The distance to the site's neighbours, change in volume per atom and substitution energy given below were computed for 15 phosphorus-doped crystals that contain sulfur at the MACE-MPA-0 level, with MACE 0.3.16 used for all runs.

```
crystal      crystal structure                                                            defect  mean distance to neighbours (Å)  change in volume (%)  substitution energy (eV)
CaS                zinc blende                                         P-doped, cell of 32 atoms                            2.735                   0.7                       2.5
Ca2ZrHfS6                   R3                                         P-doped, cell of 30 atoms                            2.744                   0.3                       2.1
Al2S3                     P6_1                                         P-doped, cell of 30 atoms                            2.334                   0.6                       1.9
HfSeS                      R3m                                         P-doped, cell of 24 atoms                            2.548                   0.1                       1.9
ZrSn3S8                   R-3m                                         P-doped, cell of 24 atoms                            2.560                   1.1                       1.7
ZnS                        R3m  P-doped, −1% biaxial strain in the (111) plane, cell of 32 atoms                            2.265                   0.1                       1.6
HfTiS4                      Pc                                         P-doped, cell of 24 atoms                            2.444                   0.3                       1.5
NbSnS2                P6_3/mmc                                         P-doped, cell of 32 atoms                            2.503                  -0.1                       1.4
Cd3Hg2Se2S3                R3m                                         P-doped, cell of 40 atoms                            2.511                   0.1                       1.4
Cd3Se2S                     R3                                         P-doped, cell of 24 atoms                            2.520                   0.1                       1.3
Cd2HgTeS2                 P3m1                                         P-doped, cell of 24 atoms                            2.515                  -0.3                       1.1
Cd3Hg3Te4S2                 Pm                                         P-doped, cell of 24 atoms                            2.515                  -3.1                       0.9
AgSbS                     Pnma                                         P-doped, cell of 24 atoms                            2.450                  -0.5                       0.7
MnS                       R-3m                                         P-doped, cell of 28 atoms                            2.483                  -1.1                       0.6
MgCo2S4                 spinel                                         P-doped, cell of 28 atoms                            2.311                   0.3                       0.6
```

On the whole, substitution energy increases along with change in volume per atom: where the change in volume per atom is larger, the substitution energy is usually higher too. Exceptions exist, such as P-doped MgCo2S4 compared with P-doped NbSnS2. The change in volume per atom of P-doped MgCo2S4 (0.3 %) is larger than that of P-doped NbSnS2 (-0.1 %), but its substitution energy (0.6 eV) is lower than 1.4 eV. A mean substitution energy of 1.8 eV is obtained for the 3 crystals that contain hafnium, compared with 1.3 eV for the others. The defect energies refer to neutral defects, with atoms exchanged with the pure elements.